## Formation energy and longitudinal speed of sound of crystals that contain sulfur

The table below lists 16 crystals that contain sulfur with their formation energy and longitudinal speed of sound, all of them calculated with MACE-MPA-0 in MACE.

```
crystal         structure  formation energy (eV/atom)  longitudinal speed of sound (km/s)
MgZn3Se2S2           Cmm2                      −0.890                                4.80
LiInS2               R-3m                      −0.888                                4.93
Zr2Hf4CS5              Cm                      −1.335                                4.72
Mg3HgSeS3            P3m1                      −1.057                                4.47
Cu2SiGeAs2S2          R3m                      −0.255                                4.68
MgCdHg2Te3S            Pm                      −0.448                                3.06
PbS             NiAs type                      −0.488                                3.26
CdBiS2I              C2/m                      −0.515                                2.73
Zn5Te2SeS2            R3m                      −0.609                                3.99
V2HgS4             spinel                      −0.663                                4.58
Hf2Si2SeS            P4mm                      −1.074                                5.47
Mg5ZnS6              Cmmm                      −1.274                                6.71
MgS           zinc blende                      −1.421                                6.40
LiInS2               P3m1                      −0.864                                4.08
AlPS4                 I-4                      −0.555                                4.55
ScIn3Fe2S8           R-3m                      −0.671                                5.19
```

On the whole, the higher the formation energy, the lower the longitudinal speed of sound, as a rule rather than without fail. An exception is Cu2SiGeAs2S2: its formation energy is higher than that of Zn5Te2SeS2 (−0.255 eV/atom against −0.609 eV/atom), yet its longitudinal speed of sound is higher (4.68 km/s against 3.99 km/s).

We see the same kind of exception again with ScIn3Fe2S8 and Mg3HgSeS3. Here ScIn3Fe2S8 has the higher formation energy, −0.671 eV/atom against −1.057 eV/atom for Mg3HgSeS3, so you might expect its longitudinal speed of sound to follow, but the longitudinal speed of sound of ScIn3Fe2S8 is higher, at 5.19 km/s compared with 4.47 km/s. Of all the crystals here, the longitudinal speed of sound is highest for Mg5ZnS6 (6.71 km/s) and lowest for CdBiS2I (2.73 km/s).